The table lists the density of states near the Fermi level and mean nearest-neighbour distance of 16 crystals of space group Pm, calculated with PBEsol in VASP. No calculation is needed for the mean atomic mass, which follows from the formula. These calculations say nothing about whether all the crystals can be made. Some of them exist only on paper.

```
crystal      mean atomic mass (u)  DOS within 0.2 eV of the Fermi level (states/eV per atom)  mean nearest-neighbour distance (Å)
Pt4SiPb3                   178.75                                                      0.347                               2.5748
CuSnBi2                    150.05                                                      0.518                               2.8482
PdPtTe2Se2                 119.11                                                      0.422                               2.5883
In3Ag5                     110.48                                                      0.271                               2.8558
PdPt3Si4                   100.50                                                      0.232                               2.4242
Co2Pt2SiGe3                 94.25                                                      0.220                               2.3724
CoPtSi                      94.03                                                      0.749                               2.2877
Cu4AgPt                     92.86                                                      0.295                               2.5445
FeCo2Pd5                    88.23                                                      0.922                               2.5621
HfNb3Si2Ge2                 82.33                                                      0.570                               2.5423
NiPd2IrSi4                  72.01                                                      0.231                               2.3675
HfTi2TaSi4                  70.94                                                      0.448                               2.4943
NiCu4Ag                     70.12                                                      0.388                               2.4936
Ti2PdIrSi4                  63.34                                                      0.447                               2.4142
Si4Sn3C                     60.06                                                      0.203                               2.2303
Co3Ni3Si2Ge                 53.52                                                      0.869                               2.2730
```

Crystals with a larger mean nearest-neighbour distance tend to have a higher mean atomic mass as well. A counterexample is HfTi2TaSi4, whose mean nearest-neighbour distance of 2.4943 Å is larger than the 2.2877 Å of CoPtSi, while its mean atomic mass, 70.94 u, is lower than the 94.03 u found for CoPtSi. Although the mean nearest-neighbour distance of Pt4SiPb3 (2.5748 Å) is close to that of PdPtTe2Se2 (2.5883 Å), their mean atomic mass differs clearly: 178.75 u against 119.11 u. Of the crystals listed, In3Ag5 has the largest mean nearest-neighbour distance, at 2.8558 Å, and Si4Sn3C the smallest mean nearest-neighbour distance, at 2.2303 Å.